# Calculated band gaps of crystals that contain oxygen

For 11 crystals that contain oxygen, we calculated the band gaps with PBEsol in VASP, and the results are collected in the table below. For the geometries, we relied on an earlier relaxation with LDA. Unlike the other columns, the mean atomic mass is obtained from the formula rather than from the calculations.

| crystal | band gap (eV) | mean atomic mass (u) |
|---|---|---|
| MgSiO3 (R-3) | 6.416 | 20 |
| SiO2 (P4_12_12) | 5.639 | 20 |
| ZrO2 (I4_1/amd) | 3.983 | 41 |
| BaSrTiSnO6 (F-43m) | 3.200 | 49 |
| MgTi2O5 (Cmcm) | 2.831 | 25 |
| TiO2 (rutile) | 1.860 | 27 |
| Sr3CdIrO6 (R-3c) | 0.000 | 60 |
| NaFeO2 (R-3m) | 0.000 | 28 |
| Y2Ru2O7 (Fd-3m) | 0.000 | 45 |
| In2SiSnO6 (I4/m) | 0.000 | 47 |
| HfWO4 (P2_1/c) | 0.000 | 71 |

Of the crystals in the table, 3 contain silicon. Their mean band gap is 4.018 eV, whereas that of the others is 1.484 eV. Across the table, band gap and mean atomic mass broadly move in opposite directions. For BaSrTiSnO6 and NaFeO2, the trend does not hold: the band gap is 3.200 eV for BaSrTiSnO6 and 0.000 eV for NaFeO2, whereas the mean atomic mass is 49 u and 28 u, respectively, so the mean atomic mass of BaSrTiSnO6 is higher.